## Calculated formation energy and lattice parameter a for crystals of space group P3m1 that contain carbon

For 9 crystals of space group P3m1 that contain carbon, the table gives the formation energy and lattice parameter a as calculated with r2SCAN+D3(BJ)-ATM in the unnamed plane-wave code. The formula fixes the mean atomic mass, so no calculation enters it.

| crystal | mean atomic mass (u) | formation energy (eV/atom) | a (Å) |
|---|---|---|---|
| NbSiC2 | 36.25 | -0.06 | 3.216 |
| Si2GeSnC2 | 45.26 | 0.35 | 3.495 |
| Nb4CN3 | 53.21 | -1.03 | 3.109 |
| HfAlCN | 57.87 | -0.52 | 3.062 |
| TaSiC2 | 58.26 | -0.11 | 3.217 |
| WSiC2 | 58.99 | 0.16 | 3.098 |
| HfTiCN | 63.09 | -0.93 | 3.058 |
| HfMoCN | 75.11 | -0.72 | 2.985 |
| HfWCN | 97.09 | -0.72 | 2.981 |

Of all entries, Si2GeSnC2 shows the largest lattice parameter a (3.495 Å), while HfWCN shows the smallest lattice parameter a (2.981 Å). Crystals with a larger lattice parameter a mostly have a lower mean atomic mass. Compare TaSiC2 and Nb4CN3. The lattice parameter a of TaSiC2 is larger, 3.217 Å against 3.109 Å, but its mean atomic mass is higher: 58.26 u against 53.21 u. Splitting the table, we find a mean lattice parameter a of 3.256 Å among the 4 crystals that contain silicon and 3.039 Å among the remaining ones.